The band gaps of crystals that contain gold from calculation

Calculations with GPAW 26.7.0 at the PBE0@PBE level supply the band gaps of the 9 crystals that contain gold assembled in the table. The structures had been optimised beforehand with PBE+D3(BJ), a different method from that of the present calculations. The column of mean atomic masses derives from the formulas and not from the calculations.

| crystal | mean atomic mass (u) | band gap (eV) |
|---|---|---|
| AgAuICl (Pmm2) | 116.80 | 1.7 |
| AgAuBr2 (P3m1) | 116.16 | 1.8 |
| AuTeI (P2_1/c) | 150.49 | 1.9 |
| Au2WS4 (P-42m) | 100.86 | 2.0 |
| AgAuI2 (P3m1) | 139.66 | 2.3 |
| NaAuICl (Pmm2) | 95.58 | 2.5 |
| Ag3AuI4 (P3m1) | 128.52 | 2.6 |
| AuBr (P4_2/ncm) | 138.44 | 3.2 |
| Li3AuH4O4 (Cm) | 23.82 | 3.8 |

Across the table, the band gap and the mean atomic mass appear largely unrelated.